I calculated the band gap, density and volume per atom of 16 crystals that contain calcium with r2SCAN, running VASP 6.6.1, and set out the values in the table below. The column of mean atomic masses stands apart from the others: its values follow from the composition alone.

| crystal | structure | band gap (eV) | density (g/cm³) | mean atomic mass (u) | volume per atom (Å³) |
|---|---|---|---|---|---|
| CaPb3 | Cu3Au type | 0.00 | 9.22 | 165.4 | 29.8 |
| CaPb3S4 | Pm-3m | 0.69 | 6.31 | 98.7 | 26.0 |
| SrCaTe2 | R-3m | 2.03 | 4.54 | 95.7 | 35.0 |
| CaIn | CsCl type | 0.00 | 4.53 | 77.4 | 28.4 |
| CaVAgO4 | Pnma | 2.46 | 4.51 | 37.6 | 13.8 |
| CaI | WC type | 0.00 | 4.14 | 83.5 | 33.5 |
| CaO | CsCl type | 3.28 | 3.78 | 28.0 | 12.3 |
| CaSe | rock salt | 2.52 | 3.77 | 59.5 | 26.2 |
| CaF3 | I4/mmm | 0.00 | 3.58 | 24.3 | 11.2 |
| CaF2 | R-3m | 7.96 | 3.18 | 26.0 | 13.6 |
| CaF2 | P4/mmm | 5.75 | 3.17 | 26.0 | 13.6 |
| CaSe | P6_3/mmc | 2.89 | 3.08 | 59.5 | 32.0 |
| CaB2 | P6/mmm | 0.00 | 2.79 | 20.6 | 12.2 |
| Ca2P | antifluorite | 0.00 | 2.32 | 37.0 | 26.5 |
| Ca3S | Cu3Au type | 0.00 | 2.07 | 38.1 | 30.5 |
| Ca3Ti | Pm-3n | 0.00 | 2.03 | 42.0 | 34.4 |

There is a tendency, though not a strict one, for the volume per atom to increase with the mean atomic mass. I note an exception in CaPb3S4 and Ca3Ti. Although CaPb3S4 has a higher mean atomic mass (98.7 u) than Ca3Ti (42.0 u), its volume per atom of 26.0 Å³ is smaller than the 34.4 Å³ found for Ca3Ti.

I find another exception in CaPb3 and CaI. With a mean atomic mass of 165.4 u, CaPb3 exceeds CaI (83.5 u), but the volume per atom of CaPb3, 29.8 Å³, is smaller than the 33.5 Å³ found for CaI. The volume per atom ranges from 11.2 Å³ for CaF3 to 35.0 Å³ for SrCaTe2.